## Crystals that contain nickel: calculated c-axis Drude plasma energy, c-axis product of resistivity and mean free path, density and density of states near the Fermi level

Here we compare 13 crystals that contain nickel in terms of their c-axis Drude plasma energy, c-axis product of resistivity and mean free path, density and density of states near the Fermi level. The values were computed with r2SCAN, using the unnamed code.

```
crystal            c-axis Drude plasma energy (eV)  c-axis product of resistivity and mean free path (×10⁻¹⁶ Ω m²)  density (g/cm³)  DOS within 0.2 eV of the Fermi level (states/eV per atom)
SrNiGe3 (I4mm)                               4.076                                                           20.32             6.37                                                      0.326
HfNiGe (P6_3mc)                              1.211                                                           72.41            11.06                                                      0.227
LaNi2P2 (I4/mmm)                             4.353                                                           13.10             6.84                                                      0.391
Ti2NiMo (P4/mmm)                             3.974                                                           15.25             7.13                                                      0.887
AlNi (R-3m)                                  7.938                                                            6.82             5.83                                                      0.379
In2Ni3Sn (P-6m2)                             7.251                                                            7.19             8.54                                                      0.494
Al2Ni3Cu (P4/mmm)                            4.482                                                           10.72             7.11                                                      0.503
AlNiCu2 (P4/mmm)                             5.526                                                            8.29             7.60                                                      0.445
NbNiGe (P6_3mc)                              4.305                                                            8.98             8.59                                                      0.537
Ga3Ni2 (P-3m1)                               4.643                                                           18.20             7.99                                                      0.252
ZnNi (P4/mmm)                                8.033                                                            6.33             8.91                                                      0.281
NiCu3 (P4/mmm)                               6.508                                                            8.41             9.30                                                      0.514
CoNiSi2 (P4/mmm)                             4.977                                                           11.62             6.82                                                      0.478
```

The c-axis Drude plasma energy spans a range from 1.211 eV for HfNiGe to 8.033 eV for ZnNi. As a rule, crystals with a larger c-axis product of resistivity and mean free path tend to have a lower c-axis Drude plasma energy, though the tendency is not strict. A counterexample is provided by Ga3Ni2 and NbNiGe. With a c-axis product of resistivity and mean free path of 18.20 ×10⁻¹⁶ Ω m², Ga3Ni2 lies above NbNiGe at 8.98 ×10⁻¹⁶ Ω m², but its c-axis Drude plasma energy, at 4.643 eV, is higher than the 4.305 eV found for NbNiGe. For the 3 crystals that contain germanium, the c-axis Drude plasma energy averages 3.197 eV. The other crystals in the table average 5.768 eV.